# Crystals with the cubic perovskite structure: band gap, elastic constant C44 and lattice parameter a

The table holds calculated band gap, elastic constant C44 and lattice parameter a of 18 crystals with the cubic perovskite structure. Method: PBE. Program: VASP.

```
crystal  band gap (eV)  C44 (GPa)  a (Å)
LiPbI3             1.4       1.62  6.345
RbHgBr3            0.0       6.19  5.648
TlHgCl3            0.0       6.63  5.333
LiCdF3             2.6       6.77  4.416
RbGeBr3            0.7       8.36  5.569
CsHgCl3            0.0       9.28  5.402
CsCaCl3            5.3      10.15  5.465
CsTlF3             0.0      12.27  4.790
KPdF3              0.0      13.06  4.300
TaCdO3             0.0      32.64  4.028
CaMoO3             0.0      38.17  3.957
TaHgO3             0.0      45.45  4.041
CaRuO3             0.0      48.47  3.917
GeSnO3             1.7      58.44  4.055
TiInO3             0.0      63.19  3.919
NaSbO3             0.0      80.51  3.961
SrHfO3             3.7      82.23  4.139
CaSiO3             3.5     203.60  3.609
```

The elastic constant C44 is highest for CaSiO3 (203.60 GPa) and lowest for LiPbI3 (1.62 GPa). Sorted by lattice parameter a, the crystals show a mostly falling elastic constant C44. A crystal with a larger lattice parameter a usually has a lower elastic constant C44. SrHfO3 and CaMoO3 break the trend. The lattice parameter a is larger for SrHfO3 (4.139 Å) than for CaMoO3 (3.957 Å). The elastic constant C44 is higher for SrHfO3 (82.23 GPa) than for CaMoO3 (38.17 GPa). Of the crystals in the table, 9 contain oxygen. Mean elastic constant C44 of this group: 72.52 GPa. Mean elastic constant C44 of the others: 8.26 GPa.